Ionisation energy, electron affinity and band gap across a set of films with (110) faces

Each row of the table is one of 8 films with (110) faces. The columns hold ionisation energy, electron affinity and band gap. These were obtained from calculations with optB88-vdW in SIESTA.

| crystal | crystal structure | film | ionisation energy (eV) | electron affinity (eV) | band gap (eV) |
|---|---|---|---|---|---|
| ZrSnS4(110) | Imma | 5.1 Å | 5.9 | 5.09 | 0.833 |
| CdSnP2(110) | I-42d | 6.3 Å | 5.3 | 4.77 | 0.568 |
| Cd3Te2S(110) | – | 14 Å, S at the surface | 5.3 | 4.49 | 0.822 |
| Cd3Te2Se(110) | – | 14 Å, Se at the surface | 5.4 | 4.42 | 0.956 |
| CdTe(110) | – | 14 Å, Te at the surface | 5.2 | 4.08 | 1.128 |
| Si(110) | diamond | 7.7 Å, H-capped | 5.0 | 3.66 | 1.356 |
| SiC(110) | zinc blende | 12.3 Å, H-capped | 5.3 | 3.33 | 1.980 |
| LiCl(110) | rock salt | 10.7 Å | 6.7 | 1.50 | 5.194 |

The ionisation energy is highest for LiCl(110) (6.7 eV) and lowest for Si(110) (5.0 eV). No clear tendency links the ionisation energy to the electron affinity in these data.